### Films with (0001) faces: surface energy, mean nearest-neighbour distance and work function

The table lists surface energy, mean nearest-neighbour distance and work function for 15 films with (0001) faces. We compute every value with PBE, running VASP 6.6.1.

```
crystal,crystal structure,film,surface energy (J/m²),mean nearest-neighbour distance (Å),work function (eV)
NiRe3(0001),P6_3/mmc,4.4 Å,2.8,2.541,5.12
Fe3Re(0001),P6_3/mmc,4.0 Å,2.7,2.393,5.06
Ru(0001),hcp,17.2 Å,2.7,2.628,4.97
FeCo2(0001),CdI2 type,6.2 Å,2.1,2.476,4.85
Ti(0001),hcp,13.9 Å,2.0,2.779,4.39
Fe3Co2(0001),R-3m,4.1 Å,2.5,2.302,4.35
Hf(0001),hcp,17.7 Å,1.7,3.047,4.34
Pt2Si3(0001),P6_3/mmc,6.0 Å,1.2,2.423,4.25
MoSi2(0001),P6_222,11.0 Å,2.0,2.509,4.19
Al(0001),hcp,7.0 Å,0.7,2.857,3.93
Sc(0001),hcp,5.2 Å,1.2,3.046,3.34
Lu(0001),hcp,13.7 Å,1.2,3.381,3.33
Tb(0001),hcp,5.8 Å,0.8,3.400,3.31
Ti2O3(0001),R-3c,9.3 Å,1.5,1.947,3.19
Cs(0001),hcp,4.4 Å,0.1,5.552,2.23
```

Of all these crystals, Cs(0001) shows the smallest work function at 2.23 eV, while NiRe3(0001) reaches 5.12 eV, the largest work function here. If we compare any two crystals, the one with the larger work function most often has the higher surface energy as well.

One exception shows up with Al(0001) and Ti2O3(0001): Al(0001) has the larger work function (3.93 eV against 3.19 eV), and still its surface energy is lower, 0.7 J/m² against 1.5 J/m². If we split the table, the 3 crystals that contain iron average 4.75 eV in work function, while the rest average 3.88 eV.